**Calculated elastic constant C33 and density of states near the Fermi level of crystals that contain tungsten**

We start with 9 crystals that contain tungsten. Their elastic constant C33 and density of states near the Fermi level were calculated with PBEsol in the unnamed code, and the table shows the results.

| crystal | structure | C33 (GPa) | DOS within 0.2 eV of the Fermi level (states/eV per atom) |
|---|---|---|---|
| TiW2 | CdI2 type | 356 | 1.03 |
| Ta3W | P4/mmm | 326 | 1.03 |
| Nb5Cr4W | P4/mmm | 384 | 0.87 |
| Ta2PtW | P4/mmm | 334 | 0.77 |
| Ta3WMo2 | P4/mmm | 397 | 0.68 |
| ZrTi2WSi4 | I-4m2 | 338 | 0.55 |
| Nb4W5 | P-3m1 | 374 | 0.52 |
| TaWSi2C4 | P3m1 | 457 | 0.41 |
| Nb2W2CN | P4mm | 566 | 0.35 |

A higher elastic constant C33 and a lower density of states near the Fermi level tend to go together in these crystals, even if not every crystal fits the pattern. One exception is worth pointing out: Nb5Cr4W has a higher elastic constant C33 than ZrTi2WSi4 (384 GPa against 338 GPa), but its density of states near the Fermi level is higher, 0.87 states/eV per atom compared with 0.55 states/eV per atom. Another exception is found with TiW2 and Ta2PtW. TiW2 has the higher elastic constant C33 of the two (356 GPa against 334 GPa), yet its density of states near the Fermi level is higher than that of Ta2PtW (1.03 states/eV per atom against 0.77 states/eV per atom). If we separate out the 3 crystals that contain niobium, their elastic constant C33 averages 441 GPa, against 368 GPa for the others. At one end of the range is Nb2W2CN, whose elastic constant C33 is highest in the table at 566 GPa, and at the other end is Ta3W, whose elastic constant C33 is lowest, at 326 GPa.

It should be kept in mind that these calculations cannot show whether each crystal can be made. Some exist only on paper.